Data for selenium-doped crystals: gap between filled and empty levels and change in volume per atom

In the table below, 11 selenium-doped crystals are listed together with their gap between filled and empty levels and change in volume per atom, which were calculated with rVV10 using the unnamed plane-wave code.

```
crystal	crystal structure	defect	gap between filled and empty levels (eV)	change in volume (%)
SrBi2O4	C2/m	Se-doped, cell of 28 atoms	2.15	9.43
C	R-3m	Se-doped, cell of 52 atoms	0.06	7.72
GeSb2Te4	R3m	Se-doped, cell of 28 atoms	0.10	1.25
Mo4Te5S3	Cm	Se-doped, cell of 24 atoms	0.50	0.80
HfPtSn2S8	P3m1	Se-doped, cell of 36 atoms	0.61	0.68
WMo3S8	P-6m2	Se-doped, cell of 36 atoms	0.75	0.67
ScGe2SbTe5	P3m1	Se-doped, cell of 36 atoms	0.33	-0.76
SnS2	CdI2 type	Se-doped, cell of 27 atoms	1.09	-0.82
Bi2Te3	R-3m	Se-doped, cell of 35 atoms	0.20	-0.92
WMoTe4	P-6m2	Se-doped, cell of 24 atoms	0.72	-1.12
TlI	Cmcm	Se-doped, cell of 24 atoms	0.00	-2.34
```

In this set, the gap between filled and empty levels is largest for Se-doped SrBi2O4 and smallest for Se-doped TlI, with values of 2.15 eV and 0.00 eV. No consistent connection is found between the gap between filled and empty levels and the change in volume per atom of the crystals listed.